Table of change in volume per atom and distance to the site's neighbours for point defects in crystals that contain silicon

The following 12 point defects in crystals that contain silicon are shown with change in volume per atom and distance to the site's neighbours. The calculations used SevenNet-l3i5+D3(BJ) and were run in SevenNet.

```
crystal        crystal structure                      defect  change in volume (%)  mean distance to neighbours (Å)
Si7SnC8                       Cm                    14.3% Bi                 8.715                             2.23
ScTaSiGeO8                 I-4m2  Zr-doped, cell of 48 atoms                 1.599                             2.22
CdCu2SiSe4                   I-4  Bi-doped, cell of 32 atoms                 1.583                             2.81
Si3GeSn4                    Pmm2                    16.7% As                 1.504                             2.59
Si5GeN8                       Pm   C-doped, cell of 42 atoms                 0.803                             1.78
SiC                       P6_3mc   B-doped, cell of 48 atoms                 0.740                             1.95
Hf2SiSnO8                  I-4m2  Zr-doped, cell of 24 atoms                 0.692                             2.08
SiGe9                      I-4m2  Al-doped, cell of 50 atoms                 0.558                             2.48
LuScSi2O7                     C2   N-doped, cell of 33 atoms                 0.307                             1.69
CrSiTe3                      R-3  Al-doped, cell of 30 atoms                −0.145                             2.54
SrSiO3          cubic perovskite  Lu-doped, cell of 40 atoms                −0.660                             2.51
Ag2HgSiTe2Se2                 C2  Cu-doped, cell of 32 atoms                −2.610                             2.52
```

The change in volume per atom is largest for Si7SnC8 with 14.3% Bi (8.715 %) and smallest for Cu-doped Ag2HgSiTe2Se2 (−2.610 %). The change in volume per atom does not follow the distance to the site's neighbours in any clear way.